**Calculated maximum shift of a host atom and outward shift of the neighbours for point defects in crystals that contain oxygen**

Quantum ESPRESSO calculations at the LDA level provide the maximum shift of a host atom and outward shift of the neighbours listed here for 15 point defects in crystals that contain oxygen.

```
crystal     crystal structure                                                                              defect  max. shift of a host atom (Å)  mean outward shift of neighbours (Å)
ZrHfO4                     Pc                                                 Hf-on-Zr antisite, cell of 24 atoms                           0.01                                 -0.01
MgZn3Cd2O6               P3m1                                          Cd vacancy (site 2 of 2), cell of 35 atoms                           0.21                                  0.01
BaAu2O4                I4_1/a                                                        Au vacancy, cell of 27 atoms                           0.25                                  0.16
WO3                    P4/nmm  O vacancy (next to 2 W), −0.8% biaxial strain in the (001) plane, cell of 31 atoms                           0.18                                  0.15
SrTiO3       cubic perovskite                                                        Sr vacancy, cell of 34 atoms                           0.10                                  0.08
Hf3TiO8                 I-42m                                          Hf vacancy (4-fold site), cell of 23 atoms                           0.40                                  0.26
MgZnO2                   R-3m                                                 Mg-on-Zn antisite, cell of 28 atoms                           0.02                                 -0.02
ZrHfSi2O8               I-4m2                                           O vacancy (site 2 of 2), cell of 35 atoms                           0.23                                 -0.22
KLaTi2O6               P4/mmm                                                        La vacancy, cell of 39 atoms                           0.13                                  0.10
Mg2ZnO3                 P-3m1       Mg-on-Zn antisite, +1.2% biaxial strain in the (0001) plane, cell of 24 atoms                           0.02                                 -0.02
ZrNbO4                  P-4m2                                                        Nb vacancy, cell of 23 atoms                           0.39                                  0.26
NbAlPb2O6              P4/mmm                                                 Pb-on-Al antisite, cell of 40 atoms                           0.16                                  0.14
RhIr3O8                  Cmmm                                   Rh-on-Ir antisite (site 1 of 2), cell of 24 atoms                           0.01                                  0.01
AgTcO4                 I4_1/a                                                 Ag-on-Tc antisite, cell of 24 atoms                           0.59                                  0.25
VO2                  P4_2/mnm                                                         O vacancy, cell of 23 atoms                           0.37                                  0.32
```

Where the maximum shift of a host atom is larger, the outward shift of the neighbours tends to be larger too. Against the tendency, the O vacancy in ZrHfSi2O8 has a larger maximum shift of a host atom than the Sr vacancy in SrTiO3 (0.23 Å against 0.10 Å) and still an outward shift of the neighbours that is smaller, -0.22 Å against 0.08 Å. A mean outward shift of the neighbours of -0.01 Å is found for the 3 crystals that contain magnesium, against 0.12 Å for the others.